**Computed minimum direct gaps for crystals of space group P-6m2**

This table collects HSE06 results for the minimum direct gaps of 18 crystals of space group P-6m2. I performed the calculations with VASP 6.6.1. All structures were relaxed with PBEsol prior to the calculations reported here. Unlike the other columns, the mean atomic mass requires no calculation and is derived from the formula alone.

| crystal | minimum direct gap (eV) | mean atomic mass (u) |
|---|---|---|
| Sc2GaInO6 | 4.208 | 37 |
| Y4ScInN6 | 1.802 | 50 |
| La2LuScO6 | 5.087 | 59 |
| Lu2ScAlO6 | 4.851 | 52 |
| MgZnNF | 1.060 | 31 |
| Sc2TiN2O2 | 2.444 | 28 |
| ScAlBi2O6 | 2.739 | 59 |
| KLaF4 | 7.916 | 42 |
| Sc2ZnGeO6 | 1.448 | 32 |
| Sc3InN4 | 2.391 | 38 |
| Mg2PCl | 2.041 | 29 |
| SrLa3As3S | 1.542 | 95 |
| Sc2ZnSnO6 | 1.812 | 37 |
| CaLa3As3S | 1.354 | 89 |
| La2ScAlO6 | 5.071 | 45 |
| Sc2ZnSiO6 | 1.971 | 28 |
| AlGaIn2S6 | 1.421 | 52 |
| Mg2ScSe3F | 2.566 | 50 |

I find no clear relation between the mean atomic mass and the minimum direct gap in this set.